This table contains calculated mean nearest-neighbour distance, minimum direct gap and electron affinity for 14 films that contain magnesium. Method: r2SCAN. Program: unnamed code.

| crystal | crystal structure | film | mean nearest-neighbour distance (Å) | minimum direct gap (eV) | electron affinity (eV) |
|---|---|---|---|---|---|
| MgTe(001) | rock salt | 9.0 Å | 2.9017 | 1.81 | 4.20 |
| MgHgTe2(110) | I-42d | 11.4 Å | 2.7717 | 1.73 | 3.86 |
| MgCdTe2(11-20) | P3m1 | 9.1 Å | 2.7596 | 2.55 | 3.38 |
| Mg2SnS3(010) | Immm | 8.2 Å | 2.6227 | 1.41 | 3.23 |
| MgSe(11-20) | – | 8 Å, Se at the surface | 2.5137 | 3.54 | 3.05 |
| Mg2Zn2HgSe5(100) | I-4m2 | 6.2 Å | 2.4793 | 1.77 | 3.83 |
| Mg2C(110) | antifluorite | 15.3 Å | 2.3024 | 0.93 | 3.15 |
| MgS2(11-20) | R-3m | 21.9 Å | 2.2444 | 1.50 | 3.93 |
| BaMgF4(010) | Cmc2_1 | 21.9 Å | 2.0740 | 7.62 | 0.89 |
| MgZn2N2(10-11) | P-3m1 | 12.8 Å | 2.0610 | 0.60 | 3.26 |
| Mg3N2(11-20) | R-3c | 10.8 Å | 2.0501 | 0.86 | 2.10 |
| Mg2ZnHgO4(010) | Amm2 | 15.9 Å | 1.9722 | 0.86 | 5.04 |
| MgZn2O3(010) | Imm2 | 14.7 Å | 1.9355 | 2.15 | 4.15 |
| Mg2As2O7(110) | C2/m | 10.4 Å | 1.7422 | 4.36 | 3.71 |

The data give no consistent trend of electron affinity with minimum direct gap. The largest minimum direct gap in the table belongs to BaMgF4(010) (7.62 eV), the smallest minimum direct gap to MgZn2N2(10-11) (0.60 eV).